Calculated values of formation energy and band gap follow for 7 crystals of space group Pmm2 that contain chlorine. Method: r2SCAN. Program: VASP. Unlike the other columns, mean atomic mass follows from the formula alone.

\begin{tabular}{lrrr}
\hline
crystal & mean atomic mass (u) & formation energy (eV/atom) & band gap (eV) \\
\hline
Cs2Ca2Br3Cl3 & 69.2 & -2.479 & 5.43 \\
Cs2Ba2Br3Cl3 & 88.7 & -2.478 & 4.84 \\
Cs2Pb2Br3Cl3 & 102.6 & -1.672 & 2.24 \\
Cs2Cd2Br3Cl3 & 83.7 & -1.669 & 1.72 \\
Cs2Sn2Br3Cl3 & 84.9 & -1.542 & 1.14 \\
CaMgAsCl & 43.7 & -1.471 & 0.22 \\
CsSnIBrCl & 98.8 & -1.398 & 0.70 \\
\hline
\end{tabular}

On the whole, the formation energy is lower where the band gap is larger. CsSnIBrCl and CaMgAsCl are an exception. The band gap of CsSnIBrCl, 0.70 eV, exceeds that of CaMgAsCl, 0.22 eV, yet the formation energy of CsSnIBrCl is higher: -1.398 eV/atom against -1.471 eV/atom. The formation energy ranges from -2.479 eV/atom for Cs2Ca2Br3Cl3 to -1.398 eV/atom for CsSnIBrCl.